I ran EAM calculations in LAMMPS 22 Jul 2025 for 15 crystals of the Cu3Au type, and the table collects the resulting mean nearest-neighbour distance, Debye temperature and density. Keep in mind that the average atomic mass is simply worked out from the formula and involves no calculation of the crystal.

\begin{tabular}{lrrrr}
\hline
crystal & mean nearest-neighbour distance (Å) & elastic Debye temperature (K) & mean atomic mass (u) & density (g/cm³) \\
\hline
PdPt3 & 2.7626 & 249.58 & 172.9 & 19.259 \\
AgPt3 & 2.7720 & 250.96 & 173.3 & 19.104 \\
AlPt3 & 2.7689 & 258.45 & 153.1 & 16.932 \\
Pd3Pt & 2.7451 & 279.29 & 128.6 & 14.598 \\
Cu3Pt & 2.5553 & 287.25 & 96.4 & 13.572 \\
Co3Pt & 2.5598 & 301.61 & 93.0 & 13.016 \\
Co3Au & 2.6129 & 299.38 & 93.4 & 12.302 \\
Cu3Au & 2.6517 & 201.31 & 96.9 & 12.204 \\
NiAg3 & 2.8199 & 268.88 & 95.6 & 10.009 \\
AlPd3 & 2.7780 & 289.82 & 86.6 & 9.482 \\
AlCo3 & 2.4017 & 670.76 & 50.9 & 8.636 \\
FeCu3 & 2.5646 & 318.64 & 61.6 & 8.579 \\
AlNi3 & 2.4983 & 457.39 & 50.8 & 7.645 \\
AlCu3 & 2.5685 & 398.77 & 54.4 & 7.540 \\
Ti3Ag & 2.9411 & 295.52 & 62.9 & 5.803 \\
\hline
\end{tabular}

In most cases, a crystal whose mean atomic mass is higher has a Debye temperature that is lower. AgPt3 and Cu3Au are a case where the trend breaks. Although AgPt3 has the higher mean atomic mass, at 173.3 u versus 96.9 u, its Debye temperature is higher, at 250.96 K versus 201.31 K. Going down the group in the series AlNi3 457.39 K, AlPd3 289.82 K, AlPt3 258.45 K, the Debye temperature falls at every step. The mean Debye temperature is 415.04 K for the 5 crystals that contain aluminium and 275.24 K for all the others. The Debye temperature is highest for AlCo3, with 670.76 K, and lowest for Cu3Au, with 201.31 K.